The table below lists the longitudinal speed of sound, formation energy, Debye temperature and mean nearest-neighbour distance of 12 crystals of two elements, all calculated with SevenNet-l3i5 in SevenNet.

| crystal | structure | longitudinal speed of sound (km/s) | formation energy (eV/atom) | elastic Debye temperature (K) | mean nearest-neighbour distance (Å) |
|---|---|---|---|---|---|
| TaC | rock salt | 6.128 | -0.63 | 491.88 | 2.2407 |
| ZrO2 | P4_2/nmc | 6.096 | -3.31 | 401.80 | 2.0952 |
| Al6Co | I4/mmm | 6.427 | -0.21 | 383.89 | 2.6643 |
| TiO2 | Fd-3m | 7.913 | -3.02 | 362.83 | 1.8209 |
| Ti2Ni | antifluorite | 4.434 | -0.07 | 204.48 | 2.5237 |
| ZrO2 | Pca2_1 | 7.348 | -3.32 | 575.04 | 2.1016 |
| In2Pd | P4/mmm | 2.993 | -0.36 | 124.81 | 2.8533 |
| Ge3Pb | P-4m2 | 3.310 | 0.15 | 163.56 | 2.5789 |
| SnSe2 | Fd-3m | 2.907 | -0.34 | 170.42 | 2.7532 |
| ZnP4 | P2_1/c | 5.221 | -0.12 | 318.97 | 2.2630 |
| TiB2 | P6/mmm | 10.471 | -1.08 | 1018.09 | 1.9616 |
| SnSe | rock salt | 3.600 | -0.43 | 208.99 | 3.0305 |

Across the table, longitudinal speeds of sound run from 2.907 km/s for SnSe2 to 10.471 km/s for TiB2. As a rule, though not without exceptions, the Debye temperature is higher where the longitudinal speed of sound is higher. TiO2 and TaC do not fit the pattern. The longitudinal speed of sound of TiO2, 7.913 km/s, is higher than that of TaC, 6.128 km/s, but its Debye temperature is lower: 362.83 K versus 491.88 K. Averaged over the 3 crystals that contain titanium, the longitudinal speed of sound comes to 7.606 km/s. For the others it is 4.892 km/s.